For 11 crystals that contain aluminium, the volume per atom, density of states near the Fermi level and Fermi velocity were calculated with AM05 using SIESTA. The results are collected in the following table. The column for mean atomic mass requires no calculation of the kind described above. It is determined by the formula.

```
crystal      structure  volume per atom (Å³)  DOS within 0.2 eV of the Fermi level (states/eV per atom)  mean atomic mass (u)  mean Fermi velocity (×10⁵ m/s)
AlRu2W         Heusler                  14.0                                                      1.131                 103.2                           2.442
AlAgPtRu         F-43m                  14.6                                                      0.920                 107.8                           3.341
TaAl2         fluorite                  19.7                                                      1.039                  78.3                           3.768
Al2W      antifluorite                  18.5                                                      1.118                  79.3                           3.896
Al2NiRh        Heusler                  12.6                                                      0.604                  53.9                           4.901
LiAl             Fd-3m                  15.8                                                      0.202                  17.0                           5.517
Al2CuRh        Heusler                  13.2                                                      0.351                  55.1                           8.486
Al3Ag            P-3m1                  16.0                                                      0.330                  47.2                          10.734
Al2Au     antifluorite                  18.1                                                      0.298                  83.6                          11.083
Al2Cu     antifluorite                  15.7                                                      0.278                  39.2                          11.467
ZnAl3       Cu3Au type                  15.4                                                      0.354                  36.6                          14.592
```

In most cases, a crystal with a higher Fermi velocity has a lower density of states near the Fermi level. The tendency does not hold for ZnAl3 and LiAl. Although the Fermi velocity of ZnAl3 is higher (14.592 ×10⁵ m/s, compared with 5.517 ×10⁵ m/s), its density of states near the Fermi level of 0.354 states/eV per atom is higher than the 0.202 states/eV per atom of LiAl. The highest Fermi velocity in the table belongs to ZnAl3, at 14.592 ×10⁵ m/s. The lowest belongs to AlRu2W, at 2.442 ×10⁵ m/s.